# Density of states near the Fermi level, mean nearest-neighbour distance and work function across films that contain gold

We ran PBEsol calculations in the unnamed code on 12 films that contain gold, and what you see in the table are the resulting density of states near the Fermi level, mean nearest-neighbour distance and work function.

| crystal | crystal structure | film | DOS within 0.2 eV of the Fermi level (states/eV per atom) | mean nearest-neighbour distance (Å) | work function (eV) |
|---|---|---|---|---|---|
| AuPd2P(010) | – | 7 Å, Au at the surface | 0.4 | 2.3174 | 5.106 |
| LiAuAsCl(010) | Pmmn | 14.3 Å | 0.2 | 2.4632 | 4.863 |
| CoAuSi2(100) | Pmn2_1 | 7.0 Å | 0.4 | 2.2700 | 4.822 |
| Ag3Au2(0001) | R-3m | 11.8 Å | 0.3 | 2.8651 | 4.713 |
| CuAuPdSn2(11-20) | P3m1 | 6.7 Å | 0.4 | 2.6322 | 4.516 |
| In2Ni2Au(11-20) | P3m1 | 4.3 Å | 0.7 | 2.5322 | 4.487 |
| CuAuSn2(11-20) | P312 | 7.3 Å | 0.5 | 2.6255 | 4.262 |
| Ga2Au(111) | antifluorite | 7.0 Å | 0.4 | 2.6076 | 4.227 |
| Ta8Au(001) | I4/mmm | 6.8 Å | 1.1 | 2.7495 | 4.150 |
| Hf2Au(110) | I4/mmm | 6.8 Å | 1.5 | 2.8547 | 3.920 |
| Tl2Au(101) | I4/mcm | 11.1 Å | 0.4 | 2.8966 | 3.813 |
| Y3Ga3Au2Pt4(10-10) | – | 11 Å, Au at the surface | 0.6 | 2.6797 | 3.736 |

Now compare work function with mean nearest-neighbour distance: crystals with a larger work function mostly have a smaller mean nearest-neighbour distance. If you compare Ag3Au2(0001) with Ga2Au(111), it goes against the trend. Ag3Au2(0001) has the larger work function (4.713 eV against 4.227 eV), and still its mean nearest-neighbour distance (2.8651 Å) is larger than that of Ga2Au(111) (2.6076 Å). Likewise for Hf2Au(110) and Y3Ga3Au2Pt4(10-10): Hf2Au(110) comes with the larger work function (3.920 eV versus 3.736 eV), and still the mean nearest-neighbour distance of Hf2Au(110) is larger than that of Y3Ga3Au2Pt4(10-10), 2.8547 Å as opposed to 2.6797 Å. Among these crystals, AuPd2P(010) has the largest work function, 5.106 eV, while Y3Ga3Au2Pt4(10-10) has the smallest, 3.736 eV.